This table gives calculated values of band gap, electron affinity and ionisation energy for 7 films with (10-10) faces. The calculations were done with LDA in Quantum ESPRESSO. Note for beginners: the structures were not relaxed with the same method. That step was done beforehand with PBEsol.

```
crystal,crystal structure,film,band gap (eV),electron affinity (eV),ionisation energy (eV)
BaP2C(10-10),R-3m,9.0 Å,0.83,3.8,4.668
SiC(10-10),wurtzite,"13.3 Å, H-capped",2.50,2.6,5.105
Ca2HN(10-10),P-3m1,12.0 Å,0.71,1.6,2.300
Ga3SbAs2(10-10),–,"10 Å, Sb at the surface",0.16,4.2,4.343
GaAs(10-10),–,"10 Å, As at the surface",0.88,4.2,5.125
Ga3As2P(10-10),–,"10 Å, P at the surface",1.00,4.4,5.401
BaZnO2(10-10),P3_121,17.0 Å,1.96,2.6,4.536
```

In most cases, a crystal whose ionisation energy is higher also has a larger electron affinity. Compared with Ga3SbAs2(10-10), SiC(10-10) has the higher ionisation energy (5.105 eV against 4.343 eV), yet its electron affinity of 2.6 eV is smaller than the 4.2 eV of Ga3SbAs2(10-10). SiC(10-10) and GaAs(10-10) have nearly the same ionisation energy (5.105 eV and 5.125 eV), but their electron affinity differs clearly: 2.6 eV against 4.2 eV.